For 9 crystals with the Heusler structure, I give the densities of states near the Fermi level below. These are calculated values, obtained with AM05 as implemented in Elk. Before these calculations, all structures were relaxed with PBEsol. Mean atomic masses come from the chemical formulas and are not part of the computed results.

\begin{tabular}{lrr}
\hline
crystal & DOS within 0.2 eV of the Fermi level (states/eV per atom) & mean atomic mass (u) \\
\hline
ScGaPd2 & 0.486 & 82 \\
AlRu2W & 1.135 & 103 \\
ScInPd2 & 0.497 & 93 \\
Li2LaIn & 0.278 & 67 \\
Li2CuBi & 0.335 & 72 \\
ScAlPd2 & 0.477 & 71 \\
NbAlRu2 & 0.081 & 81 \\
AlNi2W & 0.651 & 82 \\
AlRu2Mo & 1.117 & 81 \\
\hline
\end{tabular}

For density of states near the Fermi level, the range runs from 0.081 states/eV per atom for NbAlRu2 up to 1.135 states/eV per atom for AlRu2W. As a rule, the mean atomic mass is higher where the density of states near the Fermi level is higher, with some exceptions. Compare ScAlPd2 with NbAlRu2: ScAlPd2 has the higher density of states near the Fermi level (0.477 states/eV per atom versus 0.081 states/eV per atom), but a mean atomic mass (71 u) that is lower than that of NbAlRu2 (81 u). The series ScAlPd2 0.477 states/eV per atom, ScGaPd2 0.486 states/eV per atom, ScInPd2 0.497 states/eV per atom varies a single element down its group. The density of states near the Fermi level rises throughout.